Films that contain calcium: calculated band gap, electron affinity and ionisation energy

The band gap, electron affinity and ionisation energy given below for 13 films that contain calcium were obtained from PBE calculations performed with SIESTA. Structural relaxation had been carried out with PBEsol before the present calculations.

| crystal | crystal structure | film | band gap (eV) | electron affinity (eV) | ionisation energy (eV) |
|---|---|---|---|---|---|
| CaMoO4(001) | I4_1/a | 5.7 Å | 3.5 | 3.56 | 7.108 |
| SrCaTi2O6(100) | I-42m | 10.8 Å | 2.6 | 3.48 | 6.100 |
| CaAl2Si2(11-20) | P-3m1 | 4.1 Å | 0.7 | 3.40 | 4.111 |
| CaMgSi(010) | Pnma | 8.8 Å | 0.3 | 2.51 | 2.860 |
| Ca4Sb2Se(11-20) | P-6m2 | 7.4 Å | 0.8 | 2.48 | 3.255 |
| SrCaSi(010) | Pnma | 7.3 Å | 0.2 | 1.96 | 2.142 |
| Ca3CdO4(110) | P4/mmm | 7.1 Å | 2.0 | 1.74 | 3.783 |
| Sr2Ca2SiGe(100) | Pmn2_1 | 9.8 Å | 0.5 | 1.52 | 2.009 |
| Ca3BN3(110) | P4/mmm | 5.0 Å | 1.1 | 1.29 | 2.441 |
| Ca2Sb(100) | I4/mmm | 4.7 Å | 0.4 | 1.22 | 1.650 |
| CaMgO2(10-10) | R-3m | 4.6 Å | 1.9 | 1.14 | 3.051 |
| Ca2NCl(11-20) | R-3m | 7.2 Å | 1.5 | 0.73 | 2.269 |
| Ca3AsN(001) | Pnma | 13.3 Å | 0.9 | 0.33 | 1.209 |

- The electron affinity ranges from 0.33 eV for Ca3AsN(001) to 3.56 eV for CaMoO4(001).
- The ionisation energy and the electron affinity are positively correlated in this set, in that a higher ionisation energy usually goes together with a larger electron affinity.
- CaMgO2(10-10) and SrCaSi(010) provide a counterexample. The ionisation energy of CaMgO2(10-10) is higher (3.051 eV against 2.142 eV), but the electron affinity of CaMgO2(10-10) is smaller (1.14 eV against 1.96 eV).
- Another such case involves Ca3CdO4(110) and CaMgSi(010). Here Ca3CdO4(110) has the higher ionisation energy (3.783 eV versus 2.860 eV), whereas its electron affinity (1.74 eV) is smaller than that of CaMgSi(010) (2.51 eV).